**Calculated minimum direct gap, formation energy and density of crystals of space group P2_1/m**

Calculations with r2SCAN in VASP give the minimum direct gap, formation energy and density for each of the 8 crystals of space group P2_1/m in the table.

```
crystal   minimum direct gap (eV)  formation energy (eV/atom)  density (g/cm³)
LuAlO3                      4.343                       -3.54             7.51
In6Se7                      0.177                       -0.64             6.01
BaTeO3                      3.156                       -2.15             5.56
HfTiSe4                     0.617                       -1.28             6.81
Y2O3                        3.341                       -3.86             5.47
Hf2N2O                      2.264                       -2.48            10.82
LuScO3                      4.619                       -3.88             7.43
MgZnCdO3                    1.738                       -1.89             6.43
```

On the whole, the formation energy and the minimum direct gap move in opposite directions: where the formation energy is higher, the minimum direct gap is mostly smaller. Compare LuAlO3 with Y2O3: the formation energy is higher for LuAlO3 (-3.54 eV/atom) than for Y2O3 (-3.86 eV/atom), while the minimum direct gap of LuAlO3 (4.343 eV) is larger than that of Y2O3 (3.341 eV). This is an exception to the tendency. Of the crystals in the table, In6Se7 has the highest formation energy (-0.64 eV/atom) and LuScO3 has the lowest formation energy (-3.88 eV/atom).